## Elastic constant C33, mean nearest-neighbour distance and elastic constant C12 for crystals that contain gallium

We calculated elastic constant C33, mean nearest-neighbour distance and elastic constant C12 for 19 crystals that contain gallium. The method was PET-OMAD-S+D3(BJ). The program was UPET 0.3.1. The results are listed below. The column of mean atomic mass comes from the chemical formula alone.

```
crystal              C33 (GPa)  mean nearest-neighbour distance (Å)  mean atomic mass (u)  C12 (GPa)
GaBiSeO6 (P312)         198.52                                 1.89                 50.41        134
GaBAsN (P-6m2)           41.28                                 1.89                 42.37        152
Ga3AlN4 (P3m1)          377.03                                 1.91                 36.52        138
AlGaInN3 (P3m1)         353.26                                 1.94                 42.26        122
YAl2GaN4 (P-42m)        219.81                                 1.96                 33.58        149
Sc2Al3GaN6 (P3m1)       520.30                                 2.08                 27.05        125
Y2Al2Ga3N7 (R3m)        459.46                                 2.14                 38.50        146
GaInN2 (R-3m)           400.27                                 2.17                 53.14        154
YScGaN3 (P3m1)          372.44                                 2.22                 40.93        142
GaAg2BSe4 (I-4)          81.74                                 2.23                 76.52         70
Y2ScGaN4 (R-3m)         356.30                                 2.26                 43.56        136
Ga2AsP (P-4m2)          111.32                                 2.36                 61.34         30
AlGaInP3 (P3m1)         153.34                                 2.37                 50.74         54
Ga3In2P5 (R3m)          150.58                                 2.38                 59.37         51
GaAlAs2 (P-4m2)         102.35                                 2.43                 61.64         29
AlGa2In3As6 (P-4m2)      89.72                                 2.49                 80.03         29
Al2Ga2Te2SeS (P3m1)      56.22                                 2.49                 69.96         25
Ga2InSb3 (P3m1)          96.24                                 2.64                103.26         34
GaInSb2 (P3m1)           95.85                                 2.68                107.02         36
```

The elastic constant C12 ranges from 25 GPa for Al2Ga2Te2SeS to 154 GPa for GaInN2. A higher elastic constant C12 tends to go with a smaller mean nearest-neighbour distance.

Compare GaInN2 with GaBiSeO6. The elastic constant C12 of GaInN2, 154 GPa, is higher than the 134 GPa of GaBiSeO6. The mean nearest-neighbour distance of GaInN2, 2.17 Å, is larger than the 1.89 Å of GaBiSeO6. This goes against the tendency. The tendency also fails for YScGaN3 and AlGaInN3. YScGaN3 has the higher elastic constant C12 of the two, with 142 GPa compared to 122 GPa. Its mean nearest-neighbour distance of 2.22 Å is nevertheless larger than the 1.94 Å of AlGaInN3. For the 9 crystals that contain nitrogen, the elastic constant C12 averages 140 GPa. For all others it averages 49 GPa.